**Crystals of space group Cmc2_1: volume per atom and Young's modulus**

The table lists the volume per atom and Young's modulus of 17 crystals of space group Cmc2_1. All values were calculated with MACE-MPA-0 in MACE.

| crystal | volume per atom (Å³) | Young's modulus (GPa) |
|---|---|---|
| SiSn2C3 | 14.236 | 192 |
| WMo2N3 | 9.932 | 562 |
| Ta2NbN5 | 12.992 | 207 |
| BaCa2Sb2 | 36.538 | 45 |
| Sc2NbO5 | 13.429 | 137 |
| Al3AsN2 | 13.749 | 153 |
| Mg3Se2S | 25.872 | 46 |
| ZrTi3Si4 | 15.588 | 217 |
| Sc2ZrO5 | 13.962 | 168 |
| Li2SnO3 | 12.437 | 70 |
| AlGa2N3 | 11.359 | 256 |
| Na2GeS3 | 25.660 | 30 |
| Cs2TeSe2 | 42.298 | 15 |
| Ga4CO4 | 14.056 | 103 |
| NiRu3 | 13.206 | 379 |
| Ti2SN2 | 18.484 | 40 |
| Zn2CdTe3 | 32.005 | 47 |

Crystals with a higher Young's modulus mostly have a smaller volume per atom. There are exceptions. ZrTi3Si4 is an exception. Its Young's modulus is higher than that of Li2SnO3 (217 GPa against 70 GPa). Yet its volume per atom is larger: 15.588 Å³ against 12.437 Å³. Cs2TeSe2 has the largest volume per atom in the table, 42.298 Å³. WMo2N3 has the smallest volume per atom, 9.932 Å³.